Comparing films with (101) faces by work function, maximum atomic spin moment and density of states near the Fermi level

The following table holds results for 8 films with (101) faces, namely their work function, maximum atomic spin moment and density of states near the Fermi level. These were computed with LDA in CP2K 2026.2. The crystal structures used here were relaxed beforehand with PBEsol.

| crystal | crystal structure | film | work function (eV) | max. spin moment of an atom (μB) | DOS within 0.2 eV of the Fermi level (states/eV per atom) |
|---|---|---|---|---|---|
| Cu3SO2(101) | – | 8 Å, S at the surface | 5.457 | 0.0 | 0.5 |
| Cu3SeO2(101) | – | 8 Å, Se at the surface | 5.050 | 0.0 | 0.6 |
| CaCo2As2(101) | I4/mmm | 11.0 Å | 4.698 | 0.2 | 0.7 |
| LaCo2P2(101) | I4/mmm | 3.5 Å | 4.667 | 0.4 | 1.0 |
| VSb2(101) | I4/mcm | 6.3 Å | 4.665 | 1.5 | 0.8 |
| Fe2B(101) | I4/mcm | 4.8 Å | 4.326 | 2.6 | 0.8 |
| MnAl(101) | P4/mmm | 8.5 Å | 4.707 | 3.1 | 0.8 |
| LaMn2Si2(101) | I4/mmm | 11.1 Å | 4.784 | 3.1 | 0.8 |

The work function mostly runs against the density of states near the Fermi level, so that a higher density of states near the Fermi level tends to come with a smaller work function. This does not hold for LaCo2P2(101) and Fe2B(101). Although LaCo2P2(101) has the higher density of states near the Fermi level of the two (1.0 states/eV per atom against 0.8 states/eV per atom), its work function is larger, at 4.667 eV against 4.326 eV. At 5.457 eV, the work function of Cu3SO2(101) is the largest in this set, while Fe2B(101) has the smallest work function, 4.326 eV.